Calculations with PBE0@PBE, performed in GPAW, provide the band gaps of 16 crystals of three elements, which are shown in the table. All structures had first been relaxed using LDA, and these calculations start from the relaxed geometries. While the other quantities were calculated, the mean atomic mass is obtained simply from the formula.

| crystal | mean atomic mass (u) | band gap (eV) |
|---|---|---|
| Li6MgCl8 (Fm-3m) | 23 | 8.6 |
| SiGeO4 (I4_1md) | 27 | 6.1 |
| Al3InN4 (Pm-3m) | 31 | 4.0 |
| Ga3AlN4 (Cm) | 37 | 4.6 |
| Rb3TaO8 (I-42m) | 47 | 6.6 |
| CaWO4 (I4_1/a) | 48 | 6.7 |
| Zn8SeS7 (P3m1) | 52 | 3.7 |
| BaZrO3 (cubic perovskite) | 55 | 5.8 |
| GaIn2N3 (P-3m1) | 57 | 2.3 |
| MgZnSe2 (P6_3mc) | 62 | 3.5 |
| SrLiSb (Pnma) | 72 | 1.7 |
| MgPbS2 (R3m) | 74 | 2.5 |
| Ga7InAs8 (P3m1) | 75 | 1.6 |
| Ge2TeS (Cm) | 76 | 1.2 |
| Cd6TeSe5 (R3) | 100 | 2.2 |
| Hg2GeSe4 (I-4) | 113 | 1.7 |

In general, the band gap is smaller where the mean atomic mass is higher, with some exceptions. The comparison of CaWO4 with Al3InN4 runs against this pattern. Although CaWO4 has a higher mean atomic mass (48 u versus 31 u), its band gap of 6.7 eV is larger than that of Al3InN4 (4.0 eV).

If the table is divided into the 4 crystals that contain oxygen and the others, the mean band gap of the two groups is 6.3 eV and 3.1 eV respectively. The values of band gap span the interval between Ge2TeS, at 1.2 eV, and Li6MgCl8, at 8.6 eV.